Below are calculated values for 9 films with (100) faces that contain ruthenium. The table gives the mean nearest-neighbour distance and maximum atomic spin moment, computed with PBEsol in VASP 6.6.1.

```
crystal         crystal structure                    film  mean nearest-neighbour distance (Å)  max. spin moment of an atom (μB)
LaMnRuSi2(100)              I-4m2                   6.1 Å                                 2.51                              3.09
AlCo3Ru2(100)                   –  9 Å, Al at the surface                                 2.44                              1.29
Co5Ru(100)                   C2/m                  12.2 Å                                 2.43                              1.75
CoRuSi2(100)                 P2_1                   4.6 Å                                 2.31                              0.00
CeRuPO(100)                P4/nmm                   7.9 Å                                 2.25                              0.46
Co2Ru(100)                      –  9 Å, Co at the surface                                 2.41                              1.73
SmRuSi(100)                P4/nmm                   4.2 Å                                 2.50                              5.50
Co3RhRu2(100)                   –  9 Å, Rh at the surface                                 2.44                              1.46
CoRuSiGe(100)                P2_1                   9.2 Å                                 2.32                              0.00
```

The 6 crystals that contain cobalt have a mean maximum atomic spin moment of 1.04 μB. The others have a mean of 3.02 μB. The maximum atomic spin moment and the mean nearest-neighbour distance tend to rise together. A larger maximum atomic spin moment usually comes with a larger mean nearest-neighbour distance. Co2Ru(100) and AlCo3Ru2(100) break the tendency. With 1.73 μB, Co2Ru(100) has a larger maximum atomic spin moment than AlCo3Ru2(100), which has 1.29 μB. Yet the mean nearest-neighbour distance of Co2Ru(100), 2.41 Å, is smaller than that of AlCo3Ru2(100), 2.44 Å.